Calculated substitution energy and gap between filled and empty levels for nitrogen-doped crystals that contain oxygen

The table lists the substitution energy and gap between filled and empty levels of 10 nitrogen-doped crystals that contain oxygen, calculated with PBEsol in VASP.

```
crystal,crystal structure,defect,substitution energy (eV),gap between filled and empty levels (eV)
Li3AsO4,Pmn2_1,"N-doped, cell of 32 atoms",5.25,0.50
Na3InP2O8,C2/m,"N-doped, cell of 42 atoms",4.95,0.68
NbSi2BiO8,I-4m2,"N-doped, cell of 36 atoms",4.16,0.00
ZrHf2TiO8,C222,"N-doped, cell of 48 atoms",5.33,0.52
GeO2,Pnnm,"N-doped, −1% biaxial strain in the (100) plane, cell of 24 atoms",4.34,0.62
Zn2Al3GaO8,R-3m,"N-doped, cell of 28 atoms",5.28,0.00
Si2SnO6,C2,"N-doped, cell of 36 atoms",5.08,0.55
Ni3TeO6,R3,"N-doped, cell of 40 atoms",2.78,0.00
Ta2O5,Pbam,"N-doped, cell of 28 atoms",4.89,1.04
Ca6PtO8,Fm-3m,"N-doped, cell of 60 atoms",5.80,0.00
```

At 5.80 eV, the substitution energy of N-doped Ca6PtO8 is the highest in the set, and at 2.78 eV, that of N-doped Ni3TeO6 is the lowest. In this table, the substitution energy and the gap between filled and empty levels show no clear relation. With almost equal substitution energies of 5.33 eV and 5.28 eV, the crystals N-doped ZrHf2TiO8 and N-doped Zn2Al3GaO8 still differ in gap between filled and empty levels, at 0.52 eV and 0.00 eV. Only neutral defects are considered. Atoms are exchanged with the pure elements in the energies given.